## Exercise: comparing net spin moment per atom, density of states near the Fermi level and degree of spin polarisation near the Fermi level across crystals that contain magnesium

Let us work through a set of 6 crystals that contain magnesium. Their net spin moment per atom, density of states near the Fermi level and degree of spin polarisation near the Fermi level were calculated with VASP at the r2SCAN+rVV10 level and are listed below. Before these calculations, the crystal structures had been relaxed with PBEsol. One column is different: the mean atomic mass is simply taken from the formula of each crystal.

```
crystal      structure  net moment per atom (μB)  DOS within 0.2 eV of the Fermi level (states/eV per atom)  mean atomic mass (u)  degree of spin polarisation (%)
MgTi            P4/mmm                      0.59                                                       0.80                  36.1                                8
LaCeMg2        Heusler                      0.28                                                       1.75                  81.9                               47
CeMg2      cubic Laves                      0.40                                                       2.18                  62.9                               71
MgCuO2            P3m1                      0.24                                                       0.43                  30.0                               73
Mg2ZnCuO4         P4mm                      0.13                                                       0.13                  30.2                               93
Mg4VN4           P-43m                      0.11                                                       0.31                  22.7                              100
```

Comparing the columns, crystals with a higher degree of spin polarisation near the Fermi level mostly have a smaller net spin moment per atom. An exception appears with CeMg2 and LaCeMg2. Although CeMg2 has the higher degree of spin polarisation near the Fermi level (71 % against 47 %), its net spin moment per atom of 0.40 μB is larger than the 0.28 μB of LaCeMg2. Reading down the net spin moment per atom column, MgTi has the largest value at 0.59 μB, and Mg4VN4 has the smallest at 0.11 μB.